For 13 crystals that contain oxygen, the transverse speed of sound and density were calculated with MACE-MPA-0. The calculations were run in MACE 0.3.16, and the results are collected in the table.

| crystal | structure | transverse speed of sound (km/s) | density (g/cm³) |
|---|---|---|---|
| Ca6Ge2SO | C2/m | 2.685 | 2.897 |
| Be2AlGa3O8 | Pm | 3.739 | 3.987 |
| TiNb3O8 | Pmmm | 3.719 | 5.282 |
| NaSn2BiO6 | C2/m | 2.229 | 5.548 |
| Mg2Zn3CdO6 | Pmmm | 3.275 | 5.877 |
| YAl2BiO6 | P-3m1 | 3.333 | 5.903 |
| Zn3CdSi2Ge2O12 | P1 | 4.201 | 6.186 |
| MgCdSn2O6 | R3 | 3.009 | 6.241 |
| ZnGa2In2CdO8 | Pm | 2.729 | 6.281 |
| Ba2HfTiO6 | Fm-3m | 3.692 | 7.101 |
| Ba2TiPbO6 | Fm-3m | 3.197 | 7.103 |
| HfSiSn2O8 | P-1 | 3.808 | 7.595 |
| TaCuO3 | R-3c | 2.903 | 8.535 |

The highest density in the table is found for TaCuO3 (8.535 g/cm³), the lowest for Ca6Ge2SO (2.897 g/cm³). When the density and the transverse speed of sound are compared across the table, no consistent relation is found. Zn3CdSi2Ge2O12 and ZnGa2In2CdO8 are almost alike in density (6.186 g/cm³, 6.281 g/cm³) but clearly apart in transverse speed of sound (4.201 km/s, 2.729 km/s).